Computed with PBE+D3(BJ) (CP2K): band gaps for 8 crystals that contain tellurium. The mean atomic mass column is taken from the formula, not calculated.

<table>
<tr><th>crystal</th><th>structure</th><th>mean atomic mass (u)</th><th>band gap (eV)</th></tr>
<tr><td>BiSb3Te6</td><td>R3m</td><td>134.0</td><td>0.00</td></tr>
<tr><td>Ga4Te3Se</td><td>P3m1</td><td>92.6</td><td>0.22</td></tr>
<tr><td>Li2TeO3</td><td>C2/c</td><td>31.6</td><td>3.19</td></tr>
<tr><td>InTe</td><td>rock salt</td><td>121.2</td><td>0.00</td></tr>
<tr><td>GaTe</td><td>R3m</td><td>98.7</td><td>0.20</td></tr>
<tr><td>B2Te5</td><td>I4/m</td><td>94.2</td><td>0.84</td></tr>
<tr><td>LaTe3</td><td>Cmcm</td><td>130.4</td><td>0.00</td></tr>
<tr><td>HgCdTe2</td><td>R3m</td><td>142.1</td><td>0.00</td></tr>
</table>

Crystals with a higher mean atomic mass mostly have a smaller band gap. B2Te5 breaks the pattern relative to Ga4Te3Se, with a higher mean atomic mass (94.2 u vs 92.6 u) but a larger band gap (0.84 eV vs 0.22 eV).